### Calculated elastic constant C13, transverse speed of sound and elastic constant C11 of crystals of space group R-3m

The following table lists 9 crystals of space group R-3m together with their elastic constant C13, transverse speed of sound and elastic constant C11, values that were obtained from MACE-MPA-0 calculations carried out in MACE 0.3.16.

\begin{tabular}{lrrr}
\hline
crystal & C13 (GPa) & transverse speed of sound (km/s) & C11 (GPa) \\
\hline
Mg3ZnGe2O8 & 91.98 & 4.291 & 278 \\
Zr5Al2C3 & 86.09 & 4.242 & 283 \\
CoNiRu2 & 128.32 & 3.488 & 455 \\
MgAl & 37.82 & 3.321 & 79 \\
MgMn2GaNi4 & 66.14 & 2.458 & 254 \\
Zr2V3Mn & 113.62 & 2.457 & 195 \\
Mg2ZnCdSe4 & 40.36 & 2.271 & 102 \\
Mn2CdFe4Ge & 82.28 & 2.162 & 247 \\
Sn2SeS & 44.31 & 1.897 & 76 \\
\hline
\end{tabular}

The highest transverse speed of sound in the table is found for Mg3ZnGe2O8, namely 4.291 km/s, and the lowest for Sn2SeS, namely 1.897 km/s. In most cases, a crystal whose transverse speed of sound is higher than that of another also has the higher elastic constant C11 of the two, though some pairs depart from this pattern. MgAl runs against this tendency: its transverse speed of sound of 3.321 km/s is higher than that of Mn2CdFe4Ge (2.162 km/s), yet its elastic constant C11, 79 GPa, is lower than the 247 GPa found for Mn2CdFe4Ge. Taken as a group, the 3 crystals that contain manganese show a mean transverse speed of sound of 2.359 km/s, compared with 3.252 km/s for the others.